# Outward shift of the neighbours and maximum shift of a host atom for a set of point defects in crystals that contain arsenic

The table lists outward shift of the neighbours and maximum shift of a host atom for 9 point defects in crystals that contain arsenic, calculated with PBE in VASP 6.6.1.

| crystal | crystal structure | defect | mean outward shift of neighbours (Å) | max. shift of a host atom (Å) |
|---|---|---|---|---|
| Al4GaSbAs4 | R3m | As vacancy (site 4 of 4), cell of 29 atoms | -0.415 | 1.11 |
| Al5GaAs2N4 | P3m1 | Al vacancy (site 4 of 5), cell of 35 atoms | 0.417 | 0.42 |
| SrPd2As2 | P4/nmm | Pd-on-As antisite (5-fold site), cell of 30 atoms | 0.249 | 0.32 |
| Al2In3As2P3 | R3m | As vacancy (next to 4 Al), cell of 29 atoms | -0.176 | 0.32 |
| In4AsP3 | R3m | In-on-P antisite (site 1 of 3), cell of 32 atoms | 0.176 | 0.24 |
| Al2Ga4As3P3 | Cm | Ga vacancy (site 1 of 4), cell of 35 atoms | -0.197 | 0.23 |
| Al3GaAsP3 | Pmm2 | Al-on-P antisite (site 3 of 3), cell of 32 atoms | 0.156 | 0.19 |
| Bi7AsSe4 | P3m1 | As-on-Bi antisite (site 2 of 7), cell of 36 atoms | -0.057 | 0.10 |
| AlGa2SbAs2 | P3m1 | Al-on-As antisite (next to 4 Ga), cell of 24 atoms | 0.001 | 0.05 |

The outward shift of the neighbours ranges from -0.415 Å for the As vacancy in Al4GaSbAs4 to 0.417 Å for the Al vacancy in Al5GaAs2N4. No clear relation between outward shift of the neighbours and maximum shift of a host atom is seen in this table.